# Calculated mean nearest-neighbour distance and minimum optical phonon frequency of crystals of space group C2/m

For 11 crystals of space group C2/m, the mean nearest-neighbour distance and minimum optical phonon frequency are given in the following table. The values were obtained from calculations with MACE-MPA-0 in MACE 0.3.16.

| crystal | mean nearest-neighbour distance (Å) | min. optical phonon at Γ (cm⁻¹) |
|---|---|---|
| MgAs2O6 | 1.75 | 93.09 |
| TaMo5N6 | 2.17 | 100.23 |
| YNbO4 | 1.99 | -42.34 |
| HfNbO4 | 2.04 | -84.87 |
| Ta6WB7 | 2.28 | 117.66 |
| Ni3Cu2Sn2 | 2.48 | 39.53 |
| Nb4VCr2N7 | 2.09 | -77.80 |
| Al4Ga | 2.85 | 74.63 |
| ZrZnTl2S4 | 2.64 | -53.31 |
| MgZn2Cd2Se5 | 2.69 | -65.31 |
| Sr2Sb2S3O2 | 2.35 | -61.10 |

Of all crystals in the table, Ta6WB7 has the highest minimum optical phonon frequency, 117.66 cm⁻¹, while HfNbO4 has the lowest minimum optical phonon frequency, -84.87 cm⁻¹. The minimum optical phonon frequency does not follow the mean nearest-neighbour distance in any clear way for the crystals listed here. If only the 3 crystals that contain niobium are considered, a mean minimum optical phonon frequency of -68.34 cm⁻¹ is obtained, compared with 30.68 cm⁻¹ for the remaining crystals. Imaginary phonon frequencies are reported in the table as negative values. It follows from such a value that the structure is unstable in its present form. Calculations of this kind do not show whether all of these crystals can be made. Some of them exist only on paper.